The numbers in this table are calculated, not measured: distance to the site's neighbours and change in volume per atom for 14 point defects in crystals that contain indium, from PBEsol runs in the unnamed plane-wave code.

| crystal | crystal structure | defect | mean distance to neighbours (Å) | change in volume (%) |
|---|---|---|---|---|
| In5Sb2P3 | R3m | 25% Si | 2.600 | -2.784 |
| Al2GaIn2P5 | R3m | Zn-doped, cell of 40 atoms | 2.345 | -1.516 |
| Ga3InO6 | Cm | 16.7% Si | 1.832 | -1.256 |
| InCuSe2 | I-42d | Ta-doped, cell of 32 atoms | 2.487 | -0.561 |
| Zr6In2Co | P-62m | 16.7% Mg | 3.087 | -0.231 |
| In6Sb2As3P | Cm | Sn-doped, cell of 24 atoms | 2.874 | 0.774 |
| AlGaInP3 | P3m1 | Hg-doped, cell of 24 atoms | 2.512 | 1.195 |
| InSb | zinc blende | Gd-doped, cell of 32 atoms | 2.982 | 1.411 |
| In3CuAs2Te2 | P-4m2 | Mn-doped, cell of 32 atoms | 2.663 | 1.591 |
| Ga4In2Sb5As | Pm | Pb-doped, cell of 24 atoms | 2.876 | 1.621 |
| Al2GaInO6 | R3 | Mo-doped, cell of 40 atoms | 2.082 | 2.634 |
| Al3In | I4/mmm | Pb-doped, cell of 32 atoms | 3.115 | 3.029 |
| Sc3InN | Pm-3m | P-doped, cell of 40 atoms | 2.388 | 3.688 |
| AlIn2AsN2 | Pm | 25% Se | 2.581 | 14.981 |

Sorting by change in volume per atom leaves the distance to the site's neighbours column without any clear trend. AlIn2AsN2 with 25% Se comes out with the largest change in volume per atom, 14.981 %. The smallest change in volume per atom belongs to In5Sb2P3 with 25% Si, at -2.784 %. If we group the 4 crystals that contain arsenic on their own, their change in volume per atom averages 4.742 %. The others average 0.561 %.